# Computed values: distance to the site's neighbours and density of states near the Fermi level of point defects in crystals that contain zirconium

The table lists the distance to the site's neighbours and density of states near the Fermi level of 13 point defects in crystals that contain zirconium. All values were calculated with PBE in VASP 6.6.1.

| crystal | crystal structure | defect | mean distance to neighbours (Å) | DOS within 0.4 eV of the Fermi level (states/eV per atom) |
|---|---|---|---|---|
| ZrTiN2 | R-3m | F-doped, cell of 28 atoms | 2.4100 | 0.42 |
| Zr2TiN3 | I4/mmm | Hf-doped, cell of 30 atoms | 2.2269 | 0.39 |
| ZrSi | Pnma | 6.25% Nb, −0.75% biaxial strain in the (010) plane | 2.7449 | 0.33 |
| Zr2TiPtSi4 | Pm | 12.5% Zn | 2.6946 | 0.48 |
| ZrHf7C8 | P4/mmm | 12.5% S | 2.4180 | 0.19 |
| Zr8C3N5 | Cmm2 | 12.5% Nb | 2.2920 | 0.28 |
| ZrHf | WC type | 12.5% Ta | 3.1458 | 1.08 |
| SrZrIn6 | P4/mmm | 16.7% Al | 3.2281 | 0.49 |
| Zr2Ni | I4/mcm | 25% Ag | 2.8341 | 1.24 |
| Zr2Hf2CN3 | R3m | 8.33% O | 2.3578 | 0.28 |
| ZrN | rock salt | 25% P | 2.4009 | 0.39 |
| Sr2Zr2GaIr4 | C2/m | 16.7% Hf | 2.7752 | 0.59 |
| ZrNi2 | cubic Laves | Na-doped, cell of 24 atoms | 2.9256 | 0.96 |

Crystals with a higher density of states near the Fermi level mostly have a larger distance to the site's neighbours as well. Hf-doped Zr2TiN3 is an exception. Its density of states near the Fermi level is higher than that of ZrHf7C8 with 12.5% S, 0.39 states/eV per atom against 0.19 states/eV per atom. Yet its distance to the site's neighbours is smaller, 2.2269 Å against 2.4180 Å. F-doped ZrTiN2 and ZrSi with 6.25% Nb form another exception. F-doped ZrTiN2 has the higher density of states near the Fermi level, 0.42 states/eV per atom against 0.33 states/eV per atom. Its distance to the site's neighbours is nonetheless smaller, 2.4100 Å against 2.7449 Å. Of the crystals listed, 5 contain nitrogen. Their distance to the site's neighbours averages 2.3375 Å, against 2.8458 Å for the others.